# Calculated shear modulus and elastic constant C11 of crystals of three elements

For 11 crystals of three elements, the shear modulus and elastic constant C11 were calculated with PET-MAD-S 1.6 using UPET. The results are collected in the following table.

```
crystal             shear modulus (GPa)  C11 (GPa)
Na3Li3Sb2 (P3m1)                   10.7       41.1
BaPH (R3m)                         21.7       67.2
Li2MgSn (P6_3/mmc)                 22.9       90.1
GaInSe2 (P4/mmm)                   23.3       85.5
Al2SbP (P-4m2)                     35.4      115.8
Al7As6P (R3m)                      40.6      132.0
Ta2NbRu3 (P4/mmm)                  48.5      298.6
NbGaN2 (P3m1)                      83.7      330.5
Al2PN (P4/mmm)                    112.3      314.9
B4P3N (R3m)                       141.4      352.4
Sc2VN3 (P-3m1)                    168.8      466.4
```

The highest elastic constant C11 in the table belongs to Sc2VN3, at 466.4 GPa. The lowest belongs to Na3Li3Sb2, at 41.1 GPa. There is a general tendency for the shear modulus to be higher in crystals whose elastic constant C11 is higher. Li2MgSn and GaInSe2 run against this tendency. Li2MgSn has the higher elastic constant C11 of the two (90.1 GPa against 85.5 GPa), yet its shear modulus is lower (22.9 GPa against 23.3 GPa). Of the crystals in the table, 4 contain nitrogen. Their mean elastic constant C11 is 366.0 GPa, while that of the other crystals is 118.6 GPa.